### Mean nearest-neighbour distance and surface energy, calculated for films with (11-20) faces

For 18 films with (11-20) faces, mean nearest-neighbour distance and surface energy were calculated with PET-OMat-S in UPET, and the table gives the results.

```
crystal             crystal structure    film  mean nearest-neighbour distance (Å)  surface energy (J/m²)
AlN(11-20)                   P6_3/mmc   9.9 Å                                1.894                  2.009
Si3Ge3C2(11-20)                  P3m1   6.7 Å                                2.043                  0.451
TaNbC2(11-20)                   P-6m2   9.1 Å                                2.167                  2.260
Ni2SeS(11-20)                   P-6m2   3.5 Å                                2.266                  0.141
VP(11-20)                   NiAs type  11.0 Å                                2.344                  1.906
Ga4SbAsP2(11-20)                  R3m   4.1 Å                                2.380                  0.416
CoCu(11-20)                      R-3m   6.2 Å                                2.395                  2.021
AlGa2In2P5(11-20)                 R3m   6.0 Å                                2.398                  0.688
LiNbS2(11-20)                P6_3/mmc   8.4 Å                                2.439                  1.330
Zn3Cd2Te2S3(11-20)                R3m   8.4 Å                                2.459                  0.118
ZnCdSe2(11-20)                    R3m   4.1 Å                                2.461                  0.198
CoRh(11-20)                      R-3m   3.9 Å                                2.462                  2.275
GaCuTe2(11-20)                   R-3m   4.0 Å                                2.466                  0.067
GaAs(11-20)                  wurtzite   6.0 Å                                2.468                  0.516
CrSb(11-20)                 NiAs type   8.0 Å                                2.677                  1.003
AlGa2InSb4(11-20)                 R3m   6.6 Å                                2.711                  0.436
In5Sb3As2(11-20)                  R3m   6.7 Å                                2.771                  0.379
Y2Pt2BiSb(11-20)                  R3m   7.1 Å                                2.799                  1.033
```

The table shows no clear tendency connecting mean nearest-neighbour distance with surface energy.